**Table of calculated mean nearest-neighbour distance, surface energy and work function for films with (10-10) faces**

Listed below are the mean nearest-neighbour distance, surface energy and work function of 10 films with (10-10) faces, as calculated with PBEsol using Quantum ESPRESSO.

```
crystal	crystal structure	film	mean nearest-neighbour distance (Å)	surface energy (J/m²)	work function (eV)
CuAuSn2(10-10)	P-3m1	3.7 Å	2.6109	0.71	4.4
CdNiSn2(10-10)	P-3m1	11.0 Å	2.6006	0.85	4.3
CuRhO2(10-10)	R-3m	3.5 Å	1.8225	1.18	5.4
LaInPt(10-10)	P-62m	6.6 Å	2.8447	1.22	2.8
YMgTl(10-10)	P-62m	19.4 Å	2.9836	1.28	3.4
NbCu(10-10)	NiAs type	10.3 Å	2.3826	1.32	4.8
VInC2(10-10)	P6_3mc	11.8 Å	1.9448	1.67	4.9
Ti2NbAl3(10-10)	P-3m1	7.8 Å	2.6509	2.05	4.1
VMoN2(10-10)	P-3m1	7.2 Å	2.0125	2.44	4.5
TiMoC2(10-10)	R-3m	3.5 Å	2.0292	2.99	3.9
```

The mean nearest-neighbour distance ranges from 1.8225 Å for CuRhO2(10-10) to 2.9836 Å for YMgTl(10-10). In general, a larger work function is accompanied by a smaller mean nearest-neighbour distance. One deviation from the trend is found when CuAuSn2(10-10) is compared with TiMoC2(10-10): with a larger work function (4.4 eV against 3.9 eV), CuAuSn2(10-10) nevertheless has a mean nearest-neighbour distance that is larger (2.6109 Å against 2.0292 Å).